# Crystals of the WC type: minimum optical phonon frequency, lattice parameter a and maximum zone-centre phonon frequency without LO shift

This table holds calculated minimum optical phonon frequency, lattice parameter a and maximum zone-centre phonon frequency without LO shift for 10 crystals of the WC type. The method is r2SCAN, and the program is the unnamed code.

| crystal | min. optical phonon at Γ (cm⁻¹) | a (Å) | max. phonon at Γ, no LO shift (cm⁻¹) |
|---|---|---|---|
| CuRu | 122 | 2.614 | 256.0 |
| VN | 557 | 2.727 | 601.5 |
| AlN | 300 | 2.815 | 388.8 |
| TaN | 531 | 2.936 | 548.1 |
| TaC | 485 | 3.046 | 500.2 |
| TiSe | 255 | 3.418 | 285.6 |
| AgSb | 44 | 3.420 | 117.3 |
| HfSe | 209 | 3.516 | 215.1 |
| MoSb | 236 | 3.573 | 248.7 |
| ZrSe | 227 | 3.580 | 235.0 |

Crystals with a higher maximum zone-centre phonon frequency without LO shift mostly have a smaller lattice parameter a. TaN and CuRu go against this. TaN has the higher maximum zone-centre phonon frequency without LO shift, 548.1 cm⁻¹ to 256.0 cm⁻¹, while its lattice parameter a of 2.936 Å is larger than the 2.614 Å of CuRu.